**Table of mean nearest-neighbour distance, density and minimum direct gap for crystals that contain phosphorus**

Below are mean nearest-neighbour distance, density and minimum direct gap of 16 crystals that contain phosphorus, all computed with PBEsol using the unnamed plane-wave code.

| crystal | mean nearest-neighbour distance (Å) | density (g/cm³) | minimum direct gap (eV) |
|---|---|---|---|
| Ga8As7P (P3m1) | 2.429 | 5.2 | 0.5 |
| RuP4 (P-1) | 2.210 | 4.9 | 1.3 |
| Zn3P2 (Ia-3) | 2.352 | 4.8 | 0.2 |
| Al2In2As3P (Pm) | 2.467 | 4.5 | 0.8 |
| SrCaZn4P4 (C2/m) | 2.519 | 4.4 | 1.0 |
| AlIn3P4 (P3m1) | 2.473 | 4.3 | 1.0 |
| AlGa2InAsP3 (Cm) | 2.387 | 4.2 | 1.3 |
| Al2InAs2P (P3m1) | 2.436 | 4.1 | 1.4 |
| Al2In2AsP3 (Amm2) | 2.432 | 4.0 | 1.3 |
| Al4GaAs4P (R3m) | 2.426 | 3.8 | 1.2 |
| AlInBP3 (Cm) | 2.143 | 3.7 | 0.6 |
| ZnP2 (Pna2_1) | 2.228 | 3.6 | 1.7 |
| Al3GaIn2P6 (P3m1) | 2.392 | 3.6 | 1.1 |
| Be2SiSnP4 (I-4) | 2.214 | 3.3 | 1.1 |
| Mg6As3P (R-3m) | 2.615 | 2.9 | 0.7 |
| Al3AsP2 (Imm2) | 2.381 | 2.8 | 1.5 |

The mean nearest-neighbour distance and the minimum direct gap show no clear relation in this table. With almost equal mean nearest-neighbour distances of 2.429 Å and 2.436 Å, Ga8As7P and Al2InAs2P still differ clearly in minimum direct gap: 0.5 eV against 1.4 eV.